### Volume per atom and density for a set of crystals that contain calcium

The 11 crystals that contain calcium in the table are listed with their volume per atom and density. These were obtained from calculations with PBE in the unnamed plane-wave code. The mean atomic mass is not a calculated result. It follows from the formula.

```
crystal             mean atomic mass (u)  volume per atom (Å³)  density (g/cm³)
CaHf4 (P6/mmm)                       151                  31.5             7.96
Ca3TlRh (P6_3/mmc)                    86                  30.3             4.69
CaSn2 (I4/mmm)                        92                  29.0             5.29
Ca3W (P6_3/mmc)                       76                  28.8             4.38
CaZrSe3 (I4/mcm)                      74                  26.7             4.59
Ca2Al2O (P6/mmm)                      30                  24.9             2.00
CaAs2 (I4/mmm)                        63                  24.6             4.27
CaH (Cmcm)                            21                  18.0             1.90
Ca3ZrN3 (Pm-3m)                       36                  15.7             3.82
CaB3 (Pnn2)                           18                  13.3             2.27
CaB6 (Pm-3m)                          15                  10.2             2.44
```

The volume per atom and the mean atomic mass tend to rise together. Ca3TlRh and CaSn2 run against this tendency. Ca3TlRh has the larger volume per atom, 30.3 Å³ against 29.0 Å³, but its mean atomic mass, 86 u, is lower than the 92 u of CaSn2. The largest volume per atom belongs to CaHf4 (31.5 Å³), the smallest volume per atom to CaB6 (10.2 Å³).